Table contents: gap between filled and empty levels and defect formation energy of 11 cadmium interstitials, from PBEsol calculations performed with VASP.

| crystal | crystal structure | defect | gap between filled and empty levels (eV) | defect formation energy (eV) |
|---|---|---|---|---|
| CdHgTeS | R3m | Cd interstitial, cell of 29 atoms | 0.27 | 0.6 |
| Cd5HgSe3S3 | P3m1 | Cd interstitial, cell of 37 atoms | 0.55 | 0.9 |
| Cd2SnO4 | Imma | Cd interstitial, cell of 29 atoms | 0.00 | 1.7 |
| CdSe | Cmc2_1 | Cd interstitial, −0.8% biaxial strain in the (11-20) plane, cell of 33 atoms | 0.28 | 1.8 |
| ZnCdO2 | P3m1 | Cd interstitial, cell of 37 atoms | 0.00 | 1.8 |
| MgCd2AsP | P3m1 | Cd interstitial, cell of 31 atoms | 0.00 | 2.1 |
| ZnCd3S4 | P-43m | Cd interstitial, cell of 33 atoms | 0.92 | 2.5 |
| Al2CdSe4 | I-4 | Cd interstitial, cell of 36 atoms | 0.00 | 2.9 |
| Mg2ZnCdO4 | Pm | Cd interstitial, cell of 33 atoms | 0.78 | 3.0 |
| CdS | rock salt | Cd interstitial, cell of 33 atoms | 0.00 | 3.2 |
| ZnCdGe2O6 | R3 | Cd interstitial, cell of 41 atoms | 0.59 | 4.2 |

Within this table, gap between filled and empty levels does not follow defect formation energy in any evident way.

Defects are treated in the neutral charge state. Formation energies are given relative to the pure elements as reservoirs.